For 13 crystals that contain zinc we calculated the band gap, maximum zone-centre phonon frequency without LO shift and mean nearest-neighbour distance with PBEsol in the unnamed code. The values are set out in the following table. PBEsol generally underestimates band gaps relative to measurement.

```
crystal               band gap (eV)  max. phonon at Γ, no LO shift (cm⁻¹)  mean nearest-neighbour distance (Å)
Zn6Te5Se (C2/m)                 0.0                                 154.0                               2.7180
SrZn2Ag (P4/mmm)                0.0                                 160.3                               2.8271
ZnCd4Te4Se (I-4m2)              0.6                                 181.6                               2.7123
K2ZnHgAs2 (P-6m2)               0.0                                 194.4                               2.8676
ZnAs (Pbca)                     0.2                                 251.3                               2.4444
V2Zn5Pt (C222)                  0.0                                 257.5                               2.6159
ZnCd3S4 (P-43m)                 1.2                                 297.7                               2.4062
Zn5Se2S3 (R3m)                  1.5                                 332.7                               2.3397
Zn2HgS3 (I2_12_12_1)            0.3                                 335.2                               2.3909
ZnAg2SiS4 (Pmn2_1)              1.3                                 519.4                               2.2420
ZrZn4As2N2 (P4/mmm)             0.0                                 549.4                               2.1971
TiZn2GeO6 (R3)                  2.6                                 744.4                               1.8989
Zn4SiSnO8 (I-4)                 1.7                                 844.9                               1.8353
```

Broadly, maximum zone-centre phonon frequency without LO shift and mean nearest-neighbour distance move in opposite directions: where the maximum zone-centre phonon frequency without LO shift is higher, the mean nearest-neighbour distance is usually smaller. K2ZnHgAs2 and Zn6Te5Se are an exception: the maximum zone-centre phonon frequency without LO shift of K2ZnHgAs2 is higher (194.4 cm⁻¹ against 154.0 cm⁻¹), but its mean nearest-neighbour distance of 2.8676 Å is larger than that of Zn6Te5Se (2.7180 Å). At the top of the range for mean nearest-neighbour distance is K2ZnHgAs2, with 2.8676 Å. At the bottom is Zn4SiSnO8, with 1.8353 Å.